Using PBE+D3(BJ) as implemented in GPAW 26.7.0, we computed the change in volume per atom and distance to the site's neighbours of 8 point defects in crystals that contain selenium. The table below summarizes these values.

\begin{tabular}{lrrrr}
\hline
crystal & crystal structure & defect & change in volume (\%) & mean distance to neighbours (Å) \\
\hline
InSe & P-6m2 & Sn-doped, +1.5\% biaxial strain in the (0001) plane, cell of 32 atoms & 0.044 & 2.7705 \\
NbWTe2Se2 & P-6m2 & In-doped, cell of 24 atoms & 2.174 & 2.9216 \\
Ga3InSe4 & P3m1 & 6.25\% Sb, −1\% biaxial strain in the (0001) plane & 1.238 & 2.8318 \\
TiSe2 & CdI2 type & Al-doped, cell of 27 atoms & 0.998 & 2.5374 \\
WMoSe4 & P-3m1 & Bi-doped, cell of 36 atoms & 1.111 & 2.8769 \\
W4Te3Se5 & P3m1 & 6.67\% P & -0.598 & 2.4089 \\
In8Te3Se3S2 & P3m1 & 12.5\% Si & -1.791 & 2.5180 \\
TaWSe3S & P3m1 & As-doped, cell of 24 atoms & -0.471 & 2.6387 \\
\hline
\end{tabular}

The values of the distance to the site's neighbours span from 2.4089 Å, found for W4Te3Se5 with 6.67% P, to 2.9216 Å, found for In-doped NbWTe2Se2. In general, the change in volume per atom is larger where the distance to the site's neighbours is larger, although the trend is not strict. The trend does not hold for Sn-doped InSe and Al-doped TiSe2. Although the distance to the site's neighbours of Sn-doped InSe, 2.7705 Å, is larger than that of Al-doped TiSe2, 2.5374 Å, its change in volume per atom is smaller, at 0.044 % against 0.998 %. With an almost equal distance to the site's neighbours, 2.5374 Å for Al-doped TiSe2 and 2.5180 Å for In8Te3Se3S2 with 12.5% Si, the two crystals still differ clearly in their change in volume per atom: 0.998 % against −1.791 %.